# Electron affinity, ionisation energy and band gap across films that contain oxygen

Here are the electron affinity, ionisation energy and band gap of 9 films that contain oxygen, as obtained from r2SCAN calculations with VASP 6.6.1. Before these calculations, the structures had been relaxed with PBEsol.

```
crystal           crystal structure    film  electron affinity (eV)  ionisation energy (eV)  band gap (eV)
CdO(110)                zinc blende   9.0 Å                     5.1                    5.83           0.75
Rh2O3(0001)                    R-3c   9.2 Å                     4.4                    5.16           0.72
TiGeO4(100)                  Pmn2_1   8.7 Å                     4.1                    6.80           2.67
AlInCu2O4(11-20)               R-3m   7.7 Å                     4.0                    4.48           0.51
MgZn3O4(11-20)                 P3m1   6.5 Å                     3.9                    6.11           2.25
AgAsO2(001)                      C2  18.9 Å                     2.7                    5.25           2.55
Mg3Zn2O5(001)                  Immm  15.0 Å                     2.6                    4.43           1.84
La2ScAlO6(11-20)                R-3   5.6 Å                     1.8                    6.08           4.31
Li2CO3(001)                    C2/c   5.6 Å                     0.6                    6.39           5.77
```

The band gap ranges from 0.51 eV for AlInCu2O4(11-20) up to 5.77 eV for Li2CO3(001). There is a tendency for the band gap to be larger where the ionisation energy is higher. Compare Rh2O3(0001) with Mg3Zn2O5(001): at 5.16 eV against 4.43 eV, the ionisation energy of Rh2O3(0001) is higher, while its band gap of 0.72 eV is smaller than the 1.84 eV of Mg3Zn2O5(001).